The mean nearest-neighbour distance and density of states near the Fermi level given here for 14 crystals that contain iodine were obtained by calculation, with PBEsol as the method and VASP 6.6.1 as the code.

```
crystal           structure  mean nearest-neighbour distance (Å)  DOS within 0.2 eV of the Fermi level (states/eV per atom)
KHgI3      cubic perovskite                                3.191                                                      0.242
LuI2               fluorite                                3.173                                                      0.769
Cs2WI3Br3               R3m                                2.887                                                      1.143
K2WI3Br3                R3m                                2.839                                                      1.008
Li2I3                  R-3c                                2.825                                                      0.973
Hg2AsI                 P3m1                                2.791                                                      0.307
AuBiPI                  R3m                                2.779                                                      0.141
Rb2WI3Cl3               R3m                                2.761                                                      1.139
FeOsBi2I2              P2/m                                2.598                                                      0.656
AlSbP2I2               P2/m                                2.591                                                      0.421
ScP2S4I              P4/mmm                                2.405                                                      0.281
Ni2PI                  R-3m                                2.398                                                      0.669
Ni2PI                  P3m1                                2.233                                                      0.976
ScV2IN2               P-6m2                                2.135                                                      0.701
```

The highest density of states near the Fermi level in this set belongs to Cs2WI3Br3 (1.143 states/eV per atom), and the lowest density of states near the Fermi level belongs to AuBiPI (0.141 states/eV per atom). Within this set of crystals, the density of states near the Fermi level does not depend on the mean nearest-neighbour distance in any evident manner.

The 3 crystals that contain tungsten have a mean density of states near the Fermi level of 1.097 states/eV per atom, while the remaining crystals average 0.558 states/eV per atom. A similar mean nearest-neighbour distance, 2.791 Å for Hg2AsI and 2.761 Å for Rb2WI3Cl3, does not lead to a similar density of states near the Fermi level here: the values are 0.307 states/eV per atom and 1.139 states/eV per atom.